Below are the minimum optical phonon frequency and maximum zone-centre phonon frequency without LO shift of 18 crystals that contain lead. They come from PET-OMAD-S calculations in UPET 0.3.1. The mean atomic mass follows directly from the composition. It is not computed.

| crystal | min. optical phonon at Γ (cm⁻¹) | max. phonon at Γ, no LO shift (cm⁻¹) | mean atomic mass (u) |
|---|---|---|---|
| Pb3BiN (Pm-3m) | -156.8 | 70 | 168.9 |
| Li2PbPN (P4/mmm) | -107.2 | 574 | 53.2 |
| MoPbS4 (Cmmm) | -97.2 | 357 | 71.9 |
| Ge7Pb3C2 (Cm) | 11.6 | 726 | 96.2 |
| Pb6Se5S (Cm) | 16.4 | 178 | 139.2 |
| GePb3 (P2/m) | 17.7 | 161 | 173.6 |
| SnPb6Te6Se (R3m) | 24.1 | 133 | 157.6 |
| Ta2Pb3O8 (C2) | 29.1 | 819 | 85.5 |
| In2PbP2 (Cmcm) | 30.0 | 450 | 99.8 |
| SiGe2Pb (Pmn2_1) | 34.3 | 365 | 95.1 |
| Ti6InPb (P-6m2) | 40.0 | 260 | 76.2 |
| Pb3SeS2 (P-3m1) | 42.5 | 205 | 127.4 |
| PtPbTeSe (R3m) | 43.4 | 173 | 152.2 |
| HgPb2SeS2 (P-3m1) | 45.9 | 208 | 126.3 |
| BaPbO3 (Imma) | 59.1 | 576 | 78.5 |
| Si3Ge3PbC (Pmm2) | 71.5 | 743 | 65.2 |
| Y6AlPbC2 (P4/mmm) | 73.7 | 504 | 79.2 |
| Si3PbC4 (P3m1) | 84.0 | 882 | 42.4 |

For maximum zone-centre phonon frequency without LO shift, Si3PbC4 stands at the top with 882 cm⁻¹. Pb3BiN stands at the bottom with 70 cm⁻¹. A trend links the two properties. When the mean atomic mass is higher, the maximum zone-centre phonon frequency without LO shift is usually lower. An exception is Ge7Pb3C2. Its mean atomic mass of 96.2 u is higher than the 71.9 u of MoPbS4. Its maximum zone-centre phonon frequency without LO shift of 726 cm⁻¹ is higher than the 357 cm⁻¹ of MoPbS4. For the 4 crystals that contain carbon, the maximum zone-centre phonon frequency without LO shift averages 714 cm⁻¹. The remaining crystals average 324 cm⁻¹. Negative entries in the table denote imaginary phonon frequencies. These indicate that the structure is not stable in this form.